# Log entry: volume per atom, band gap and density of crystals of space group P-43m that contain beryllium

Calculated values, PBE in VASP: volume per atom, band gap and density for 15 crystals of space group P-43m that contain beryllium, one row per crystal. The mean atomic mass is fixed by the formula, so it is not part of the calculated results.

```
crystal   mean atomic mass (u)  volume per atom (Å³)  band gap (eV)  density (g/cm³)
Be3IrTe4                  91.2                 21.45           0.00             7.06
ZnBe3Te4                  75.4                 23.93           1.87             5.23
MnBe3Te4                  74.0                 24.86           0.71             4.95
Mg3BeTe4                  74.0                 31.32           2.32             3.93
La3Be4                    64.7                 23.77           0.00             4.52
BeCd3S4                   59.3                 22.75           1.65             4.33
Be4Te3S                   56.4                 20.51           1.89             4.56
Be4PtGe3                  56.1                 18.56           0.00             5.02
BeCd3O4                   51.3                 13.73           0.00             6.20
ZnBe3Se4                  51.0                 19.20           2.75             4.41
Be4TeSe3                  50.1                 18.84           2.03             4.41
Be4Se3                    39.0                 17.27           0.96             3.75
Be3NiS4                   26.7                 15.03           0.00             2.96
Be4Se                     23.0                 12.80           0.00             2.98
Be4S                      13.6                 11.56           0.00             1.96
```

The mean atomic mass and the volume per atom tend to rise together in this table, although a few rows break the pattern. I note Be3IrTe4 as an exception. Against MnBe3Te4, it has the higher mean atomic mass (91.2 u against 74.0 u), while its volume per atom is smaller (21.45 Å³ against 24.86 Å³). The volume per atom of Mg3BeTe4, 31.32 Å³, is the largest volume per atom here, while that of Be4S, 11.56 Å³, is the smallest volume per atom. The 6 crystals that contain tellurium have a mean volume per atom of 23.48 Å³, the others one of 17.19 Å³. As usual with PBE, the band gaps here are likely underestimated relative to experiment.